Elastic constant C11, shear modulus, elastic constant C12 and band gap across crystals of space group P6_3mc that contain tellurium

For 6 crystals of space group P6_3mc that contain tellurium, elastic constant C11, shear modulus, elastic constant C12 and band gap were calculated with PBEsol using the unnamed plane-wave code. The results are tabulated below.

```
crystal	C11 (GPa)	shear modulus (GPa)	C12 (GPa)	band gap (eV)
LaTeF	82	10.74	46	1.5
Zn3HgTe4	76	20.60	37	0.7
Zn2HgTe3	72	19.14	35	0.3
Zn3PbTe4	48	3.75	32	0.3
HgZnTe2	67	17.39	35	0.0
Zn2CdTe3	72	19.22	34	0.8
```

The largest band gap is found for LaTeF and the smallest band gap for HgZnTe2, at 1.5 eV and 0.0 eV. Where the elastic constant C11 is higher, the band gap is mostly larger as well. An exception: the elastic constant C11 of Zn3HgTe4 is higher than that of Zn2CdTe3 (76 GPa against 72 GPa), whereas its band gap is smaller (0.7 eV against 0.8 eV). The 3 crystals that contain mercury have a mean band gap of 0.3 eV, the others one of 0.9 eV. PBEsol usually gives band gaps smaller than those measured.